Calculated band gaps for crystals of three elements

For 16 crystals of three elements, we calculated the band gaps with LDA, using SIESTA. The results are collected in the table that follows. Before these calculations, each structure was relaxed with another method, HSE06. Only the mean atomic mass does not come from the calculations, since it is determined by the formula.

```
crystal                    band gap (eV)  mean atomic mass (u)
Cs4TlCl5 (I4)                       4.12                  91.3
AlAgSe2 (I-42d)                     1.21                  73.2
Ba2SnO4 (I4/mmm)                    2.60                  65.3
AlBiO3 (R3c)                        2.92                  56.8
CdSnO3 (R-3)                        1.03                  55.8
ScTaO4 (P2/c)                       4.00                  48.3
Al2BAs3 (Imm2)                      0.76                  48.3
ScInN2 (P-6m2)                      0.31                  46.9
BaSnF6 (R-3m)                       4.75                  46.3
ScCuS2 (I-42d)                      1.16                  43.2
AlAgO2 (R-3m)                       1.50                  41.7
SrGeO3 (cubic perovskite)           0.00                  41.6
CdSiO3 (R-3)                        2.37                  37.7
KNbO3 (cubic perovskite)            1.40                  36.0
HfSi5N8 (I-4)                       3.31                  30.8
MgSiO3 (Cmcm)                       5.03                  20.1
```

The band gap ranges from 0.00 eV for SrGeO3 up to 5.03 eV for MgSiO3. The band gap does not appear to follow the mean atomic mass in any clear way for this set of crystals.

ScInN2 and BaSnF6 are a near match in mean atomic mass (46.9 u and 46.3 u) but not in band gap, which is 0.31 eV for ScInN2 and 4.75 eV for BaSnF6. The 3 crystals that contain silicon have a mean band gap of 3.57 eV, while the rest average 1.98 eV.